Tabulated minimum optical phonon frequency, effective electron mass and minimum direct gap of crystals that contain copper

Calculations with r2SCAN in GPAW provided the minimum optical phonon frequency, effective electron mass and minimum direct gap of 6 crystals that contain copper, which are listed in the table below.

```
crystal     structure  min. optical phonon at Γ (cm⁻¹)  electron mass (mₑ)  minimum direct gap (eV)
ZnCuAgGeS4        I-4                            57.46                0.16                     0.71
BaCu2S2        I4/mmm                            72.58                0.27                     0.71
NaCuS          P4/nmm                            83.03                0.18                     0.84
Cu4ICl3         P-43m                            35.93                0.26                     0.98
NbCu3Te3Se        R3m                            64.36                0.98                     1.65
TaCu3Se4        P-43m                            70.18                1.06                     2.24
```

The highest minimum optical phonon frequency in the table belongs to NaCuS (83.03 cm⁻¹), the lowest to Cu4ICl3 (35.93 cm⁻¹). Knowing the minimum optical phonon frequency of a crystal in this table gives no clear indication of its effective electron mass. The 3 crystals that contain sulfur have a mean minimum optical phonon frequency of 71.02 cm⁻¹, while the others average 56.82 cm⁻¹.